Listed are 10 crystals of space group Fm-3m. For each, bulk modulus and density were calculated with PBE, using VASP.

```
crystal     bulk modulus (GPa)  density (g/cm³)
Rb2KScH6                 19.05              2.2
Cs2LaAgCl6               21.77              3.5
Mg7Ti                    42.22              2.1
Mg7Zr                    44.09              2.4
Sr2MgWO6                131.28              6.2
ZrV3                    144.33              6.5
TiNb3                   153.46              7.6
Ba2TiTaO6               162.98              7.3
SrTi2PbO6               170.98              6.5
NbMo3                   238.70              9.7
```

Of all entries, NbMo3 has the highest density, at 9.7 g/cm³, and Mg7Ti the lowest, at 2.1 g/cm³. In most cases, the higher the bulk modulus, the higher the density. SrTi2PbO6 and TiNb3 do not follow this tendency. The bulk modulus of SrTi2PbO6 is higher (170.98 GPa vs. 153.46 GPa), yet its density is lower than that of TiNb3 (6.5 g/cm³ vs. 7.6 g/cm³).